## Crystals that contain germanium, minimum direct gaps

The minimum direct gaps in this table come from r2SCAN calculations in GPAW and cover 18 crystals that contain germanium. The mean atomic mass needs no calculation and follows directly from each formula.

```
crystal             minimum direct gap (eV)  mean atomic mass (u)
SiGe4Sn (I-4m2)                        0.20                 72.89
RbGeIBr2 (P4/mmm)                      0.35                 88.96
GeSnSe2 (Cmc2_1)                       0.47                 87.32
Si5Ge7 (Cm)                            0.63                 54.07
SiGe3 (R3m)                            0.68                 61.49
Cd2Ag4GeSnS8 (Pm)                      0.87                 69.01
Ge3Sn3N8 (Pm)                          1.16                 49.01
Si4GeC5 (Imm2)                         1.74                 24.50
TiGe3O8 (C2/m)                         2.40                 32.81
HfGeSn2O8 (Cmm2)                       2.57                 51.38
Hf2SiGeO8 (Imm2)                       3.13                 48.81
HfTi2GeO8 (P2)                         3.20                 39.57
Ge2N2O (Cmc2_1)                        3.54                 37.85
ScNbSiGeO8 (I-4m2)                     3.76                 30.55
Y2Ge2O7 (C2/m)                         4.76                 39.55
Si11GeN16 (P1)                         5.07                 21.63
SiGeO4 (C222_1)                        5.19                 27.45
Si3GeO8 (P-4)                          6.00                 23.74
```

On the whole, mean atomic mass falls as minimum direct gap rises in this table, with some exceptions. One case against the trend: for Y2Ge2O7 the minimum direct gap is 4.76 eV and the mean atomic mass is 39.55 u, for Si4GeC5 the minimum direct gap is 1.74 eV and the mean atomic mass is 24.50 u. The larger minimum direct gap here comes with the higher mean atomic mass. HfTi2GeO8 and TiGe3O8 likewise do not fit. Of the two, HfTi2GeO8 has the larger minimum direct gap, 3.20 eV as opposed to 2.40 eV, yet I get a mean atomic mass of 39.57 u for HfTi2GeO8, which is higher than the 32.81 u of TiGe3O8. The 9 crystals that contain oxygen have a mean minimum direct gap of 3.84 eV. The others average 1.24 eV.